Calculated here with WC in FLEUR: densities of states near the Fermi level of 12 crystals that contain gold, one row per crystal. Before these calculations, all crystal structures had been relaxed with PBEsol. The mean atomic mass follows from the formula alone and is not an output of the runs.

```
crystal     structure  DOS within 0.2 eV of the Fermi level (states/eV per atom)  mean atomic mass (u)
NdAuPb         P6_3mc                                                       5.65                 182.8
FeAu7           Fm-3m                                                       0.98                 179.3
AgAu2Bi         P-6m2                                                       0.41                 177.7
FeAu3            C2/m                                                       0.69                 161.7
InAgAu2         F-43m                                                       0.27                 154.2
HfAlAu2       Heusler                                                       0.31                 149.9
CaAuBi   half-Heusler                                                       0.13                 148.7
InAuSn             Cm                                                       0.42                 143.5
Ag5Au3             Pm                                                       0.28                 141.3
NiAuSn8          C222                                                       0.39                 120.5
AlAuTe2          P3m1                                                       0.27                 119.8
MgAu        CsCl type                                                       0.27                 110.6
```

As a rule, though with exceptions, the density of states near the Fermi level is higher in crystals whose mean atomic mass is higher. An exception is InAgAu2 against NiAuSn8. Its mean atomic mass is higher (154.2 u against 120.5 u), yet its density of states near the Fermi level is lower (0.27 states/eV per atom against 0.39 states/eV per atom).